### Calculated maximum shift of a host atom and maximum gap near the Fermi level for nitrogen vacancies

Here we look at 6 nitrogen vacancies. Their maximum shift of a host atom and maximum gap near the Fermi level were calculated with LDA, using Quantum ESPRESSO 7.5, and are given in the table.

| crystal | crystal structure | defect | max. shift of a host atom (Å) | max. gap near the Fermi level (eV) |
|---|---|---|---|---|
| Si3N4 | P31c | N vacancy (site 3 of 4), cell of 27 atoms | 0.229 | 1.36 |
| YSc3InN5 | Cm | N vacancy (next to 1 In and 5 Sc), cell of 29 atoms | 0.312 | 0.38 |
| Si2GeN4 | R3m | N vacancy (site 3 of 4), cell of 27 atoms | 0.055 | 1.46 |
| Sc2AlN3 | C2/m | N vacancy (next to 6 Sc), cell of 35 atoms | 0.065 | 0.25 |
| Y2Sc3N5 | C2/m | N vacancy (next to 2 Sc and 4 Y), cell of 29 atoms | 0.119 | 0.24 |
| AlGaIn4N6 | P3m1 | N vacancy (site 2 of 6), cell of 35 atoms | 0.150 | 0.58 |

For these crystals, the maximum gap near the Fermi level does not follow the maximum shift of a host atom in any obvious way. For the 3 crystals in the table that contain scandium, the mean maximum gap near the Fermi level comes to 0.29 eV. For all the others it is 1.13 eV.